# Calculated net spin moments per atom of crystals that contain nitrogen

For this exercise we took 13 crystals that contain nitrogen and calculated their net spin moments per atom with PBE, using FLEUR MaX-R8.1. The results are in the table. Note for beginners: the mean atomic mass was obtained from the chemical formula alone, not from the calculations.

```
crystal,structure,net moment per atom (μB),mean atomic mass (u)
Sm3InN,Pm-3m,3.47,115.98
TbN,rock salt,3.03,86.47
GdInN2,R-3m,1.75,75.02
ZrHf2CrN4,Pmm2,0.31,69.53
HfNbCr2N2,P4mm,0.02,67.23
HfCr2N3,I4/mmm,0.93,54.08
ZnFe3N,Pm-3m,0.95,49.38
Mn6Co2CN,P4/mmm,1.85,47.35
RbVCuN2,P-4m2,0.19,45.59
Ti4Cr2CN,P-3m1,0.52,40.18
MnN,I-4m2,0.00,34.47
Cr2CN,P4/mmm,0.85,32.50
TiCrCN,Cm,0.00,31.47
```

The mean atomic mass and the net spin moment per atom tended to move together. Crystals whose mean atomic mass was higher mostly had a net spin moment per atom that was larger. Not all crystals followed this. Compared with Mn6Co2CN, ZrHf2CrN4 had a higher mean atomic mass, 69.53 u against 47.35 u, and still a smaller net spin moment per atom, 0.31 μB against 1.85 μB.

The tendency did not hold for HfNbCr2N2 and Cr2CN either. Although HfNbCr2N2 had a higher mean atomic mass (67.23 u, compared with 32.50 u for Cr2CN), its net spin moment per atom (0.02 μB) was smaller than that of Cr2CN (0.85 μB). The 6 crystals that contain chromium had a mean net spin moment per atom of 0.44 μB. For the other crystals the mean was 1.61 μB.